Table of distance to the site's neighbours and change in volume per atom for point defects in crystals that contain tin

We have now calculated the distance to the site's neighbours and change in volume per atom for 10 point defects in crystals that contain tin, using PET-OMat-S+D3(BJ) in UPET, and the results are collected in the table.

```json
[
  {"crystal": "SnO", "crystal structure": "Pmn2_1", "defect": "25% F, −0.5% biaxial strain in the (010) plane", "mean distance to neighbours (Å)": 2.4006, "change in volume (%)": -2.101},
  {"crystal": "Sr2ZrSnO6", "crystal structure": "I4/m", "defect": "Bi-doped, cell of 30 atoms", "mean distance to neighbours (Å)": 2.6957, "change in volume (%)": -0.052},
  {"crystal": "BaSnS2", "crystal structure": "P2_1/c", "defect": "La-doped, cell of 32 atoms", "mean distance to neighbours (Å)": 2.9575, "change in volume (%)": -2.287},
  {"crystal": "ZnSn2O3", "crystal structure": "P2_1/m", "defect": "Ga-doped, cell of 24 atoms", "mean distance to neighbours (Å)": 2.0615, "change in volume (%)": -0.942},
  {"crystal": "ZnAg2SnS4", "crystal structure": "I-42m", "defect": "Te-doped, cell of 32 atoms", "mean distance to neighbours (Å)": 2.7273, "change in volume (%)": 1.899},
  {"crystal": "SnSiO4", "crystal structure": "I-4", "defect": "5% F", "mean distance to neighbours (Å)": 1.6440, "change in volume (%)": 2.094},
  {"crystal": "TiSnSeS3", "crystal structure": "P3m1", "defect": "Te-doped, cell of 24 atoms", "mean distance to neighbours (Å)": 2.7924, "change in volume (%)": 2.279},
  {"crystal": "SnSeS", "crystal structure": "Pm", "defect": "12.5% I", "mean distance to neighbours (Å)": 3.0432, "change in volume (%)": 2.496},
  {"crystal": "Si4SnC5", "crystal structure": "R3m", "defect": "25% P", "mean distance to neighbours (Å)": 1.8852, "change in volume (%)": -0.718},
  {"crystal": "MgCdSn2O6", "crystal structure": "R3", "defect": "V-doped, cell of 40 atoms", "mean distance to neighbours (Å)": 1.9891, "change in volume (%)": -1.454}
]
```

The change in volume per atom is largest for SnSeS with 12.5% I and smallest for La-doped BaSnS2, with values of 2.496 % and -2.287 %. Knowing the change in volume per atom of a crystal in this table tells us little about its distance to the site's neighbours. The 4 crystals that contain sulfur have a mean change in volume per atom of 1.097 %, compared with -0.529 % for the rest.